## Mean nearest-neighbour distance and minimum optical phonon frequency of crystals that contain copper

Below are 14 crystals that contain copper with their mean nearest-neighbour distance and minimum optical phonon frequency. All values were calculated with BEEF-vdW using VASP.

| crystal | structure | mean nearest-neighbour distance (Å) | min. optical phonon at Γ (cm⁻¹) |
|---|---|---|---|
| TiCu3 | Cu3Au type | 2.6944 | 125 |
| CuPt2 | I4/mmm | 2.6899 | 89 |
| CuPd2Ge | Heusler | 2.6712 | 121 |
| TaCuRu2 | Heusler | 2.6684 | 145 |
| Cu2Ir | CdI2 type | 2.6035 | 84 |
| Cu2Rh | CdI2 type | 2.6022 | 92 |
| Ti3Cu | Pm-3n | 2.5764 | 121 |
| TaCu2 | P6/mmm | 2.5362 | 77 |
| TiCu2 | P6/mmm | 2.5057 | 70 |
| BaSrCu2S2F2 | P4mm | 2.4964 | 43 |
| Cu2Mo | P6/mmm | 2.4898 | 80 |
| TiZnCu2Se2S2 | Fmm2 | 2.3545 | 61 |
| GaCuS2 | I-42d | 2.3294 | 68 |
| Hf3CuN4 | Pm-3m | 2.2481 | 80 |

Of all entries, TaCuRu2 has the highest minimum optical phonon frequency, at 145 cm⁻¹, and BaSrCu2S2F2 the lowest, at 43 cm⁻¹. Crystals with a higher minimum optical phonon frequency mostly have a larger mean nearest-neighbour distance as well. An exception: Hf3CuN4, with minimum optical phonon frequency 80 cm⁻¹, has a mean nearest-neighbour distance of 2.2481 Å, while BaSrCu2S2F2, with minimum optical phonon frequency 43 cm⁻¹, has 2.4964 Å. So Hf3CuN4 has the higher minimum optical phonon frequency, but its mean nearest-neighbour distance is smaller. The 3 crystals that contain sulfur have a mean minimum optical phonon frequency of 57 cm⁻¹, the others one of 99 cm⁻¹.